The table lists the density of states near the Fermi level and distance to the site's neighbours of 10 point defects in crystals that contain zirconium, calculated with r2SCAN in VASP.

```
crystal,crystal structure,defect,DOS within 0.4 eV of the Fermi level (states/eV per atom),mean distance to neighbours (Å)
ZrTi4N5,Immm,20% O,0.477,2.21
Zr2HfTiN2,Amm2,"O-doped, cell of 24 atoms",0.465,2.22
ZrTi2CN2,P3m1,25% B,0.304,2.24
Zr2HfN3,I4/mmm,6.67% C,0.286,2.28
ZrSnSe2S2,–,"25% Al, sheet",0.315,2.53
Zr2Fe,I4/mcm,"Co-doped, cell of 24 atoms",0.955,2.74
ZrAl3,I4/mmm,10% Hf,0.255,2.89
ZrGa3,I4/mmm,6.67% Al,0.285,2.90
ZrOsP,P-62m,16.7% Ta,0.400,2.96
Zr,hcp,6.25% Hf,0.946,3.20
```

- Sorting by distance to the site's neighbours does not bring the density of states near the Fermi level into any recognisable order for this set.
- Of all the crystals listed, Zr with 6.25% Hf has the largest distance to the site's neighbours (3.20 Å) and ZrTi4N5 with 20% O the smallest (2.21 Å).
- For the 4 crystals that contain nitrogen, the distance to the site's neighbours averages 2.24 Å. The other crystals average 2.87 Å.